### Calculated elastic constant C11, elastic constant C44 and maximum atomic spin moment of crystals of four elements

In this section we turn to 6 crystals of four elements, whose elastic constant C11, elastic constant C44 and maximum atomic spin moment were calculated with LDA using the unnamed code and are set out in the table below.

| crystal | structure | C11 (GPa) | C44 (GPa) | max. spin moment of an atom (μB) |
|---|---|---|---|---|
| CaCoNiSn2 | I-4m2 | 115.7 | 15.2 | 0.5 |
| La2MnRuO6 | Fm-3m | 387.5 | 20.8 | 2.2 |
| Mn6ZnGeC2 | P4/mmm | 538.4 | 91.0 | 1.4 |
| La2MnFeO6 | Fm-3m | 334.6 | 93.2 | 2.4 |
| La2MnCoO6 | Fm-3m | 396.1 | 100.2 | 2.5 |
| MnCoRhGe | F-43m | 299.4 | 111.9 | 3.3 |

- A tendency can be seen between the two properties, in that a higher elastic constant C44 usually comes with a larger maximum atomic spin moment.
- The tendency does not hold everywhere. Compared with La2MnRuO6, Mn6ZnGeC2 has the higher elastic constant C44 (91.0 GPa against 20.8 GPa) but a maximum atomic spin moment that is smaller, 1.4 μB against 2.2 μB.
- Of the crystals listed, MnCoRhGe has the largest maximum atomic spin moment, 3.3 μB, and CaCoNiSn2 the smallest, at 0.5 μB.